Listed below are 6 crystals of space group Cc together with their formation energy, static permittivity and electronic permittivity, as calculated with PBEsol using VASP.

| crystal | formation energy (eV/atom) | static relative permittivity | electronic relative permittivity |
|---|---|---|---|
| SiGeN2O | -1.22 | 6.82 | 3.7 |
| TiGeN2O | -1.25 | 9.27 | 4.9 |
| AlGaS3 | -0.87 | 9.86 | 5.7 |
| Be3Te2S | -0.55 | 8.56 | 7.1 |
| SiGeP2O | -0.61 | 12.20 | 9.1 |
| Mg2SiGeO6 | -2.58 | 8.17 | 3.2 |

The formation energy and the electronic permittivity tend to rise together: where the formation energy is higher, the electronic permittivity is mostly higher too. SiGeN2O and TiGeN2O run against this tendency. SiGeN2O has the higher formation energy of the two (-1.22 eV/atom and -1.25 eV/atom), while its electronic permittivity is lower (3.7 and 4.9). With 9.1, the electronic permittivity of SiGeP2O is the highest in the table. That of Mg2SiGeO6, 3.2, is the lowest.